Here we give the shear modulus, formation energy and transverse speed of sound of 7 crystals of space group C2/m. The values come from SevenNet-0 calculations in SevenNet 0.13.0.

```
crystal   shear modulus (GPa)  formation energy (eV/atom)  transverse speed of sound (km/s)
ZrAlW2C4                 35.4                       -0.17                               1.9
Zr2HfN3                  98.7                       -1.74                               3.3
SrZrC4                   29.6                       -0.05                               2.6
Al8Co3                   28.4                       -0.33                               2.5
Hf5NbN6                  87.0                       -1.67                               2.6
Ni2Pt3Ru                 56.6                        0.01                               1.9
ThZr2O6                  51.0                       -3.51                               2.9
```

The transverse speed of sound and the formation energy tend to move in opposite ways. A higher transverse speed of sound usually comes with a lower formation energy. Al8Co3 and SrZrC4 are a counterexample. With 2.6 km/s against 2.5 km/s, SrZrC4 has the higher transverse speed of sound. But its formation energy is higher: -0.05 eV/atom, against -0.33 eV/atom for Al8Co3.